## Table of distance to the site's neighbours and change in volume per atom for point defects in crystals that contain indium

This entry recorded the distance to the site's neighbours and change in volume per atom of 9 point defects in crystals that contain indium. All values were calculated at the PET-MAD-S 1.6 level with UPET.

| crystal | crystal structure | defect | mean distance to neighbours (Å) | change in volume (%) |
|---|---|---|---|---|
| CaIn2 | Cmcm | 25% Pb, +1% biaxial strain in the (10-10) plane | 3.334 | 3.34 |
| GaInSb2 | Cm | Pb-doped, cell of 32 atoms | 3.191 | 2.21 |
| In4CuAg | I422 | Li-doped, cell of 24 atoms | 2.929 | 1.29 |
| AlInP2 | P-4m2 | 25% Sn | 2.544 | 0.26 |
| InAgSe2 | I-42d | Hg-doped, cell of 40 atoms | 2.661 | −0.02 |
| InAs | I-4m2 | 6.25% S, −1% biaxial strain in the (001) plane | 2.682 | −0.09 |
| In2SbAs | P-4m2 | Al-doped, cell of 32 atoms | 2.586 | −1.21 |
| InSb | zinc blende | As-doped, cell of 32 atoms | 2.683 | −1.28 |
| In3SbAs2 | Cm | Si-doped, cell of 24 atoms | 2.491 | −1.76 |

Of the crystals listed, CaIn2 with 25% Pb had the largest distance to the site's neighbours, 3.334 Å, and Si-doped In3SbAs2 had the smallest distance to the site's neighbours, 2.491 Å. Crystals with a larger change in volume per atom tended to have a larger distance to the site's neighbours as well. Not every crystal followed this tendency. AlInP2 with 25% Sn, with a change in volume per atom of 0.26 %, had a larger change in volume per atom than As-doped InSb (−1.28 %), yet its distance to the site's neighbours of 2.544 Å was smaller than the 2.683 Å of As-doped InSb. The 3 crystals that contain arsenic had a mean distance to the site's neighbours of 2.586 Å, the others a mean of 2.890 Å.